## Table of elastic constant C11 and Young's modulus for crystals of space group I4_1/amd

For each of 14 crystals of space group I4_1/amd, the table gives elastic constant C11 and Young's modulus. The values come from calculations with MACE-MPA-0, carried out in MACE.

| crystal | C11 (GPa) | Young's modulus (GPa) |
|---|---|---|
| CoPtSi4 | 190.75 | 99 |
| MnZnO2 | 213.41 | 156 |
| HfGeO4 | 337.70 | 204 |
| TiO2 | 287.45 | 151 |
| NaLuO2 | 222.72 | 162 |
| NbBS4 | 133.91 | 93 |
| NaLaO2 | 157.37 | 104 |
| CsReS4 | 17.28 | 13 |
| TaB2 | 579.99 | 607 |
| YSbO4 | 189.65 | 123 |
| YBiO4 | 136.37 | 81 |
| TaBO4 | 502.97 | 387 |
| ThGeO4 | 244.12 | 146 |
| SrCrO4 | 93.34 | 42 |

Crystals with a higher elastic constant C11 tend to have a higher Young's modulus. An exception is TiO2: its elastic constant C11 is higher than that of NaLuO2 (287.45 GPa against 222.72 GPa), but its Young's modulus is lower (151 GPa against 162 GPa). Of all entries, TaB2 has the highest Young's modulus, 607 GPa, and CsReS4 the lowest Young's modulus, 13 GPa.